Oxygen vacancies: outward shift of the neighbours, defect formation energy and maximum shift of a host atom

None of the numbers in this table were measured. They are the outward shift of the neighbours, defect formation energy and maximum shift of a host atom of 16 oxygen vacancies, computed with SevenNet-l3i5 in SevenNet 0.13.0.

| crystal | crystal structure | defect | mean outward shift of neighbours (Å) | defect formation energy (eV) | max. shift of a host atom (Å) |
|---|---|---|---|---|---|
| TiSi3O8 | Cmmm | O vacancy (site 3 of 3), cell of 23 atoms | 0.21 | 5.30 | 0.3 |
| MgTiO3 | C2/m | O vacancy (4-fold site), cell of 29 atoms | 0.12 | 5.49 | 0.2 |
| CaHf2PbO6 | Imm2 | O vacancy (site 1 of 3), cell of 39 atoms | 0.12 | 6.47 | 0.3 |
| GeSnO4 | Pnc2 | O vacancy (next to 2 Ge and 1 Sn), cell of 23 atoms | 0.01 | 3.92 | 0.3 |
| ZnPt3O6 | Cmmm | O vacancy (4-fold site), cell of 29 atoms | 0.00 | 2.43 | 0.2 |
| ZrHfO4 | Pc | O vacancy (site 2 of 4), cell of 23 atoms | -0.01 | 6.66 | 0.1 |
| ScAlGa6O12 | P1 | O vacancy (site 11 of 12), cell of 39 atoms | -0.02 | 4.52 | 0.4 |
| AlGaO3 | Cm | O vacancy (next to 1 Al and 3 Ga), cell of 29 atoms | -0.07 | 5.26 | 0.5 |
| ZrHf2TaO8 | Amm2 | O vacancy (site 6 of 6), cell of 23 atoms | -0.07 | 4.42 | 0.4 |
| Zr3TiO8 | I-42m | O vacancy (4-fold site), cell of 23 atoms | -0.10 | 5.54 | 0.3 |
| Al2GaInO6 | Cm | O vacancy (next to 2 Ga and 1 In), cell of 29 atoms | -0.11 | 2.84 | 0.5 |
| Al2O3 | C2/m | O vacancy (site 1 of 3), cell of 29 atoms | -0.13 | 2.12 | 0.3 |
| ScAlGa2O6 | Cm | O vacancy (next to 1 Ga and 2 Sc), cell of 29 atoms | -0.15 | 4.93 | 0.8 |
| In2SiGeO7 | Cm | O vacancy (site 2 of 5), cell of 32 atoms | -0.18 | 3.40 | 0.7 |
| Si2GeO6 | C2 | O vacancy (site 1 of 3), cell of 35 atoms | -0.33 | 4.27 | 0.5 |
| LuScSi2O7 | C2 | O vacancy (site 3 of 4), cell of 32 atoms | -0.35 | 5.84 | 0.4 |

No crystal here exceeds the O vacancy in TiSi3O8 in outward shift of the neighbours, which reaches 0.21 Å, and none falls below the O vacancy in LuScSi2O7, at -0.35 Å. The outward shift of the neighbours and the maximum shift of a host atom are broadly linked in an inverse way, in that crystals with a larger outward shift of the neighbours mostly show a smaller maximum shift of a host atom. One exception is the O vacancy in TiSi3O8. Its outward shift of the neighbours of 0.21 Å is larger than the -0.01 Å of the O vacancy in ZrHfO4, but its maximum shift of a host atom, at 0.3 Å, is larger than that of the O vacancy in ZrHfO4, at 0.1 Å. These defects carry no charge, and their energies are calculated for atoms exchanged with the pure elements.